The maximum gap near the Fermi level, distance to the site's neighbours and change in volume per atom in the following table are calculated values. They were obtained with PBE in the unnamed plane-wave code for 7 point defects in crystals that contain aluminium.

| crystal | crystal structure | defect | max. gap near the Fermi level (eV) | mean distance to neighbours (Å) | change in volume (%) |
|---|---|---|---|---|---|
| Y2Al2GaInN6 | P1 | 16.7% Ti | 2.25 | 1.9944 | -1.7 |
| Al2O3 | C2/m | 25% Ge | 1.60 | 1.9192 | 6.7 |
| AlGa5N6 | P3m1 | Cd-doped, cell of 48 atoms | 1.57 | 2.1661 | 1.5 |
| Al2InN3 | Cmc2_1 | P-doped, cell of 36 atoms | 1.48 | 2.2388 | 3.9 |
| ScAlIn2N4 | P-42m | 25% Cd | 0.96 | 2.2419 | 0.6 |
| Al5BiSb4 | I-4m2 | Se-doped, cell of 50 atoms | 0.78 | 2.6345 | -0.4 |
| Al2Os | I4/mmm | Cd-doped, −1.6% biaxial strain in the (001) plane, cell of 48 atoms | 0.27 | 2.8464 | 0.8 |

The maximum gap near the Fermi level ranges from 0.27 eV for Cd-doped Al2Os to 2.25 eV for Y2Al2GaInN6 with 16.7% Ti. The maximum gap near the Fermi level and the distance to the site's neighbours tend to move in opposite directions in this table, although not every pair of crystals follows the pattern. One exception is Y2Al2GaInN6 with 16.7% Ti, whose maximum gap near the Fermi level of 2.25 eV is larger than the 1.60 eV of Al2O3 with 25% Ge, whilst its distance to the site's neighbours, 1.9944 Å, is larger than 1.9192 Å. Averaged over the 4 crystals that contain nitrogen, the maximum gap near the Fermi level comes to 1.56 eV. The other crystals average 0.88 eV.